The table lists 6 films that contain chlorine. For each, it gives the ionisation energy, minimum direct gap and electron affinity. The values were calculated with PBE+D4 in VASP. Before these calculations, the structures were relaxed with PBE.

```
crystal,crystal structure,film,ionisation energy (eV),minimum direct gap (eV),electron affinity (eV)
CsAgCl2(001),Cmcm,8.7 Å,5.5,2.71,2.75
K2BrCl(11-20),R-3m,9.2 Å,5.7,4.00,1.67
KCl(110),CsCl type,10.8 Å,5.6,4.21,1.35
CsMgCl3(11-20),P6_3/mmc,14.9 Å,6.8,4.69,2.08
KAlClF3(100),–,"7 Å, Cl at the surface",7.8,5.13,2.66
CsClO4(001),F-43m,16.2 Å,7.0,5.21,1.81
```

We saw a tendency in the table. Where the ionisation energy was higher, the minimum direct gap was mostly larger too. Compare K2BrCl(11-20) with KCl(110). The ionisation energy of K2BrCl(11-20) was 5.7 eV, that of KCl(110) was 5.6 eV. The minimum direct gap came to 4.00 eV and 4.21 eV. So the minimum direct gap of K2BrCl(11-20) was smaller, against the tendency. The highest ionisation energy belonged to KAlClF3(100). It came to 7.8 eV. The lowest belonged to CsAgCl2(001), at 5.5 eV.